The table lists the maximum zone-centre phonon frequency without LO shift, minimum optical phonon frequency, c-axis lattice thermal conductivity at 300 K and lattice parameter a of 7 crystals of space group P6_3mc, calculated with rev-vdW-DF2 in VASP 6.6.1.

```
crystal  max. phonon at Γ, no LO shift (cm⁻¹)  min. optical phonon at Γ (cm⁻¹)  c-axis lattice thermal conductivity at 300 K (W/(m K))   a (Å)
LaTeCl                                 186.27                               44                                                    2.39  4.7702
SnS2                                   344.00                               29                                                    1.77  3.6854
MoSeS                                  429.65                               28                                                    3.62  3.2337
SbTeCl                                 213.58                               23                                                    0.82  4.1565
BiTeCl                                 189.83                               20                                                    0.74  4.2661
BiSeCl                                 208.07                               20                                                    0.78  4.1107
BiSCl                                  265.21                               19                                                    0.71  4.0312
```

The c-axis lattice thermal conductivity at 300 K and the minimum optical phonon frequency generally rise together across the table. MoSeS and LaTeCl run against this tendency: MoSeS has the higher c-axis lattice thermal conductivity at 300 K (3.62 W/(m K) against 2.39 W/(m K)), yet its minimum optical phonon frequency is lower (28 cm⁻¹ against 44 cm⁻¹). Moving down the group in the series BiSCl 0.71 W/(m K), BiSeCl 0.78 W/(m K), BiTeCl 0.74 W/(m K), the c-axis lattice thermal conductivity at 300 K changes direction along the way. At 3.62 W/(m K), the c-axis lattice thermal conductivity at 300 K of MoSeS is the highest in the set. That of BiSCl, 0.71 W/(m K), is the lowest. Averaged over the 3 crystals that contain bismuth, the c-axis lattice thermal conductivity at 300 K is 0.74 W/(m K), against 2.15 W/(m K) for the rest.